**Table of Young's modulus, lattice parameter a and elastic constant C44 for crystals with the fcc structure**

Below are 17 crystals with the fcc structure with their Young's modulus, lattice parameter a and elastic constant C44. I computed every value in UPET at the PET-MAD-S 1.6 level.

```
crystal,Young's modulus (GPa),a (Å),C44 (GPa)
Lu,37.2,4.84,25
Mg,41.7,4.51,28
Y,45.1,5.11,23
Zr,46.0,4.55,45
Sc,52.3,4.67,32
Ti,56.2,4.14,41
Au,62.3,4.15,26
Hf,74.1,4.48,62
Ag,80.6,4.12,43
Pt,83.2,3.95,36
Al,83.4,3.99,37
Pd,109.6,3.91,64
Rh,366.6,3.80,177
Fe,374.5,3.40,207
Ru,382.2,3.79,211
Ir,446.6,3.85,206
Re,474.2,3.89,212
```

Most crystals with a higher Young's modulus come out with a smaller lattice parameter a. Against this tendency, the lattice parameter a of Re (3.89 Å) is larger than that of Fe (3.40 Å), although Re has a higher Young's modulus (474.2 GPa against 374.5 GPa).

I see the same kind of exception for Sc and Mg. With 52.3 GPa, Sc has a higher Young's modulus than Mg with 41.7 GPa, but its lattice parameter a of 4.67 Å is larger than the 4.51 Å of Mg. In this table Re reaches the highest Young's modulus, 474.2 GPa, while Lu has the lowest Young's modulus, 37.2 GPa.